**Crystals of three elements: band gaps**

In the following table I have gathered the band gaps of 8 crystals of three elements, which were obtained from PBEsol+D3(BJ)+SOC calculations carried out in GPAW 26.7.0. For the structures, I used geometries that had been relaxed earlier with r2SCAN+D3(BJ). Unlike the other columns, the mean atomic mass was not calculated but taken from the formula of each crystal.

```json
[
  {"crystal": "ZnSiN2 (P-6m2)", "mean atomic mass (u)": 30.4, "band gap (eV)": 0.000},
  {"crystal": "Ga2SeS (R3m)", "mean atomic mass (u)": 62.6, "band gap (eV)": 1.177},
  {"crystal": "SnTeS (P3m1)", "mean atomic mass (u)": 92.8, "band gap (eV)": 0.000},
  {"crystal": "GeSiC2 (P-6m2)", "mean atomic mass (u)": 31.2, "band gap (eV)": 1.508},
  {"crystal": "Be4I5Br3 (P1)", "mean atomic mass (u)": 75.9, "band gap (eV)": 3.995},
  {"crystal": "GaIn3Se4 (P3m1)", "mean atomic mass (u)": 91.3, "band gap (eV)": 0.257},
  {"crystal": "GaIn3S4 (P3m1)", "mean atomic mass (u)": 67.8, "band gap (eV)": 0.759},
  {"crystal": "SiSnN2 (P-6m2)", "mean atomic mass (u)": 43.7, "band gap (eV)": 0.000}
]
```

There is no clear link between the band gap and the mean atomic mass in the data collected here.